Calculations with r2SCAN+D3(BJ)+SOC in the unnamed plane-wave code gave the density, volume per atom and formation energy of the 16 crystals of three elements listed here.

| crystal | density (g/cm³) | volume per atom (Å³) | formation energy (eV/atom) |
|---|---|---|---|
| Ta7NbN8 (P-6m2) | 14.55 | 10.494 | -1.3114 |
| Ta5Nb3N8 (Amm2) | 12.80 | 10.506 | -1.3323 |
| Ta3WC4 (Pm-3m) | 14.89 | 10.801 | -0.4955 |
| Ta3NbC4 (Pm-3m) | 12.87 | 11.029 | -0.7297 |
| NbV5C3 (P31m) | 6.32 | 11.198 | -0.5596 |
| LuZrN2 (R-3m) | 9.86 | 12.391 | -2.1129 |
| Ti5NbC3 (P31m) | 5.19 | 13.099 | -0.7284 |
| Ta5NbC3 (P31m) | 13.93 | 13.691 | -0.7265 |
| LaZrN2 (R-3m) | 7.41 | 14.458 | -1.8373 |
| Al2RuMo5 (P-4m2) | 8.95 | 14.714 | -0.2491 |
| Al2WMo5 (P-4m2) | 9.95 | 14.971 | -0.2289 |
| Hf5NbC3 (P31m) | 11.97 | 15.747 | -0.7346 |
| ScSiS3 (P-31m) | 2.65 | 21.213 | -1.4832 |
| Zn2TeSe (I-42d) | 5.58 | 25.086 | -0.6609 |
| Mg2TeSe (I-42d) | 3.62 | 29.299 | -1.2325 |
| ScSiTe3 (P-31m) | 4.97 | 30.490 | -0.8050 |

A larger volume per atom mostly went together with a lower density. Not every crystal followed this tendency. Hf5NbC3, with a volume per atom of 15.747 Å³, had a larger volume per atom than NbV5C3 (11.198 Å³), yet its density of 11.97 g/cm³ was higher than the 6.32 g/cm³ of NbV5C3. Despite taking up more room per atom, Hf5NbC3 was denser than NbV5C3. Its atoms weighed 113.49 u on average, against 42.63 u for NbV5C3, and this explained the result. Al2WMo5 and Ti5NbC3 likewise did not follow the tendency: with 14.971 Å³ against 13.099 Å³, Al2WMo5 had the larger volume per atom, while its density was higher, at 9.95 g/cm³ against 5.19 g/cm³ for Ti5NbC3. Although Al2WMo5 had the larger volume per atom, it was denser than Ti5NbC3, because its mean atomic mass was higher: 89.69 u against 40.92 u. Although the volume per atom of Ta3NbC4 (11.029 Å³) was close to that of NbV5C3 (11.198 Å³), the density differed markedly between them, 12.87 g/cm³ against 6.32 g/cm³. Of the crystals listed, ScSiTe3 had the largest volume per atom, 30.490 Å³, and Ta7NbN8 had the smallest volume per atom, 10.494 Å³.